**Table of maximum gap near the Fermi level, change in volume per atom and distance to the site's neighbours for point defects in crystals that contain calcium**

PBEsol calculations in the unnamed code give the maximum gap near the Fermi level, change in volume per atom and distance to the site's neighbours shown below for 13 point defects in crystals that contain calcium.

<table>
<tr><th>crystal</th><th>crystal structure</th><th>defect</th><th>max. gap near the Fermi level (eV)</th><th>change in volume (%)</th><th>mean distance to neighbours (Å)</th></tr>
<tr><td>CaMo2PbO8</td><td>I-4</td><td>Nb-doped, cell of 24 atoms</td><td>2.00</td><td>-3.5</td><td>1.87</td></tr>
<tr><td>Ca2SnO4</td><td>Pbam</td><td>Si-doped, cell of 28 atoms</td><td>2.75</td><td>-3.8</td><td>1.88</td></tr>
<tr><td>CaTiO3</td><td>Pnma</td><td>V-doped, cell of 40 atoms</td><td>1.88</td><td>-0.6</td><td>1.91</td></tr>
<tr><td>CaV2O6</td><td>C2/m</td><td>Nb-doped, cell of 27 atoms</td><td>2.81</td><td>2.5</td><td>1.93</td></tr>
<tr><td>Ca2SiO4</td><td>I4/mmm</td><td>Ga-doped, cell of 35 atoms</td><td>4.38</td><td>3.1</td><td>1.93</td></tr>
<tr><td>CaTiGeO5</td><td>C2/c</td><td>Bi-doped, cell of 32 atoms</td><td>1.35</td><td>1.9</td><td>2.10</td></tr>
<tr><td>CaZn3O4</td><td>R3m</td><td>25% F</td><td>0.52</td><td>7.3</td><td>2.17</td></tr>
<tr><td>Ca3SiO5</td><td>R3m</td><td>As-doped, cell of 27 atoms</td><td>2.72</td><td>7.3</td><td>2.22</td></tr>
<tr><td>CaWO4</td><td>I4_1/a</td><td>10% Mg</td><td>3.99</td><td>-1.5</td><td>2.34</td></tr>
<tr><td>CaAl2O4</td><td>P2_1/m</td><td>12.5% P</td><td>2.13</td><td>20.9</td><td>2.48</td></tr>
<tr><td>SrCaZn4P4</td><td>C2/m</td><td>Ag-doped, cell of 30 atoms</td><td>0.67</td><td>0.5</td><td>2.51</td></tr>
<tr><td>BaCaW2O8</td><td>I-4</td><td>Sr-doped, cell of 48 atoms</td><td>4.30</td><td>1.3</td><td>2.61</td></tr>
<tr><td>Ca2NCl</td><td>R-3m</td><td>Ge-doped, cell of 28 atoms</td><td>1.05</td><td>5.9</td><td>2.74</td></tr>
</table>

Across these crystals, the change in volume per atom says little about the maximum gap near the Fermi level. With 4.38 eV, Ga-doped Ca2SiO4 tops the table in maximum gap near the Fermi level. At the bottom is CaZn3O4 with 25% F, with 0.52 eV.